**Table of density of states near the Fermi level and minimum optical phonon frequency for crystals of three elements**

The table lists the density of states near the Fermi level and minimum optical phonon frequency of 19 crystals of three elements, calculated with PBE in VASP.

```
crystal,structure,DOS within 0.2 eV of the Fermi level (states/eV per atom),min. optical phonon at Γ (cm⁻¹)
Li2AgSn,F-43m,0.27,118
Al2CuAg,P-6m2,0.25,67
VAlC2,P3m1,0.21,124
Co2NiPd,Pmmm,1.22,119
LiNiSn2,P-3m1,0.46,115
MnFePd2,P4/mmm,1.07,114
Li2MgHg,Heusler,0.34,118
Sb2AsN,P-4m2,0.26,-101
Al2CuRh,P4/mmm,0.31,125
ZrTa2Si6,C222,0.22,92
Ti2SiGe,Pmmm,0.61,81
NiPdBi2,P-3m1,0.60,88
BaPd2P2,P4/mmm,0.28,79
TiAl2Ag,Heusler,0.86,146
TiRu2Mo,P4/mmm,0.78,127
Nb2WMo2,I4/mmm,0.54,100
TiVC2,Pmmm,0.58,-218
CuAuSn2,Pnnm,0.34,28
Hf4CN3,C2/m,0.27,117
```

No clear relation between the density of states near the Fermi level and the minimum optical phonon frequency was found in this table.

Negative values in the table denote imaginary phonon frequencies, which indicated that the structure was not stable in this form.